## Calculated density of states near the Fermi level and change in volume per atom of point defects in crystals that contain lanthanum

For 10 point defects in crystals that contain lanthanum, the density of states near the Fermi level and change in volume per atom below were calculated with PBE in the unnamed code.

```
crystal	crystal structure	defect	DOS within 0.4 eV of the Fermi level (states/eV per atom)	change in volume (%)
LaIrGe3	I4mm	Sb-doped, cell of 25 atoms	0.3	1.96
La5Pb3	P6_3/mcm	K-doped, cell of 32 atoms	1.0	0.73
LaAs	rock salt	3.7% Ca	0.2	-0.13
Sr3LaSi8	R32	Ge-doped, cell of 24 atoms	0.4	0.75
LaY	P3m1	7.14% K	1.6	1.46
LaNi2	cubic Laves	Pt-doped, cell of 24 atoms	0.7	1.50
La3ScGe3	P-6m2	Ti-doped, cell of 28 atoms	0.7	-1.07
LaNi2SiSn	I4mm	As-doped, cell of 25 atoms	0.7	0.50
La7Ni3	P6_3mc	8.33% Pd	1.2	0.68
La5Sb3	P6_3/mcm	Pb-doped, cell of 32 atoms	1.1	0.56
```

In this table, change in volume per atom and density of states near the Fermi level show no clear relation.